# Table of band gap, density and volume per atom for crystals that contain potassium

The band gap, density and volume per atom given here for 11 crystals that contain potassium came from r2SCAN calculations run in the unnamed plane-wave code.

| crystal | structure | band gap (eV) | density (g/cm³) | volume per atom (Å³) |
|---|---|---|---|---|
| KCu4S3 | P4/mmm | 0.00 | 4.676 | 17.29 |
| KLuTe2 | R-3m | 1.71 | 5.655 | 34.45 |
| RbKNb2O6 | I4mm | 1.98 | 5.045 | 13.38 |
| K2TaNbO6 | P4/mmm | 2.00 | 5.842 | 12.73 |
| KNbO3 | P4mm | 2.00 | 4.605 | 12.98 |
| K2BiSbO4 | C2 | 2.09 | 5.193 | 18.90 |
| K2TaNbO6 | Cm | 2.61 | 5.792 | 12.85 |
| KTaO3 | cubic perovskite | 2.63 | 7.006 | 12.71 |
| K2TaNbO6 | R3m | 2.63 | 5.792 | 12.85 |
| KNbO3 | R3m | 2.74 | 4.594 | 13.01 |
| KIO3 | P6_3 | 4.95 | 2.943 | 24.15 |

Knowing the volume per atom of a crystal here gave no clear indication of its band gap. Of all entries, KIO3 had the largest band gap, at 4.95 eV, and KCu4S3 the smallest, at 0.00 eV.

Calculations of this kind do not show whether a crystal can be made, and some of the crystals here exist only on paper.